Computed lattice parameter a and density for a set of crystals of space group Fm-3m that contain iodine

For 7 crystals of space group Fm-3m that contain iodine, the lattice parameter a and density were calculated with PBEsol in VASP 6.6.1, and the table gathers the results. One column stands apart: the mean atomic mass follows from the composition, not from the calculations.

| crystal | a (Å) | mean atomic mass (u) | density (g/cm³) |
|---|---|---|---|
| PbTeI6 | 12.06 | 137.0 | 4.15 |
| ZrPbI6 | 11.97 | 132.5 | 4.10 |
| Cs2SnI6 | 11.56 | 127.3 | 4.93 |
| ZrSnI6 | 11.87 | 121.4 | 3.86 |
| ZnSnI6 | 11.41 | 118.2 | 4.23 |
| BAsI6 | 10.74 | 105.9 | 4.54 |
| CaSiI6 | 11.48 | 103.7 | 3.65 |

Across the table, lattice parameters a run from 10.74 Å for BAsI6 to 12.06 Å for PbTeI6. A larger lattice parameter a generally goes with a higher mean atomic mass here, although individual crystals may not follow it. ZrSnI6 and Cs2SnI6 do not fit the pattern. The lattice parameter a of ZrSnI6, 11.87 Å, is larger than that of Cs2SnI6, 11.56 Å, but its mean atomic mass is lower: 121.4 u versus 127.3 u.